The following table gathers calculated electron affinity, surface energy, minimum direct gap and ionisation energy for 10 films that contain oxygen. The calculations were performed in the unnamed code at the PBEsol level.

| crystal | crystal structure | film | electron affinity (eV) | surface energy (J/m²) | minimum direct gap (eV) | ionisation energy (eV) |
|---|---|---|---|---|---|---|
| ZrTiPb2O6(010) | Amm2 | 8.0 Å | 2.751 | 0.766 | 2.80 | 5.4 |
| NaBiO3(11-20) | R-3 | 8.4 Å | 5.930 | 0.928 | 0.96 | 6.9 |
| LaZnPO(100) | P4/nmm | 8.0 Å | 2.706 | 0.969 | 1.24 | 3.9 |
| ZnO(110) | P4_2/mnm | 13.7 Å | 4.990 | 1.016 | 0.99 | 6.0 |
| LaYO3(10-10) | R32 | 5.2 Å | 1.793 | 1.129 | 2.32 | 4.1 |
| MgZn3O4(010) | Cm | 4.9 Å | 3.922 | 1.179 | 1.88 | 5.8 |
| Y2O3(100) | C2/m | 18.2 Å | 1.556 | 1.223 | 3.71 | 5.2 |
| MgZnO2(11-20) | P3m1 | 9.8 Å | 3.661 | 1.233 | 2.07 | 5.7 |
| YGaO3(001) | C2/m | 6.0 Å | 4.238 | 1.415 | 2.18 | 6.4 |
| SiGeO4(100) | Pmn2_1 | 7.0 Å | 5.816 | 2.480 | 1.13 | 6.9 |

Taken as a whole, the table shows the electron affinity increasing with the ionisation energy, albeit not in every case. Compare Y2O3(100) with LaZnPO(100). With 5.2 eV against 3.9 eV, Y2O3(100) has a higher ionisation energy, yet its electron affinity of 1.556 eV is smaller than the 2.706 eV of LaZnPO(100).